The table below lists the lattice parameter a and product of resistivity and mean free path of 10 crystals with the fcc structure, all calculated with WC in SIESTA.

```
crystal	a (Å)	resistivity × mean free path (×10⁻¹⁶ Ω m²)
Al	4.009	5.0
Ag	4.071	8.4
Ti	4.061	5.3
Y	4.968	10.2
Zr	4.475	5.7
Li	4.306	9.3
Ca	5.408	11.1
Hf	4.417	5.8
Pt	3.926	3.5
Pd	3.878	4.2
```

Among the crystals in the table, Ca has the largest lattice parameter a, at 5.408 Å, and Pd the smallest, at 3.878 Å. As a rule, though not without exceptions, the crystals whose product of resistivity and mean free path is larger are also those whose lattice parameter a is larger. A case that does not fit is that of Ag and Zr. The product of resistivity and mean free path is 8.4 ×10⁻¹⁶ Ω m² for Ag and 5.7 ×10⁻¹⁶ Ω m² for Zr, and the lattice parameter a is 4.071 Å and 4.475 Å, so the crystal with the larger product of resistivity and mean free path here has the smaller lattice parameter a.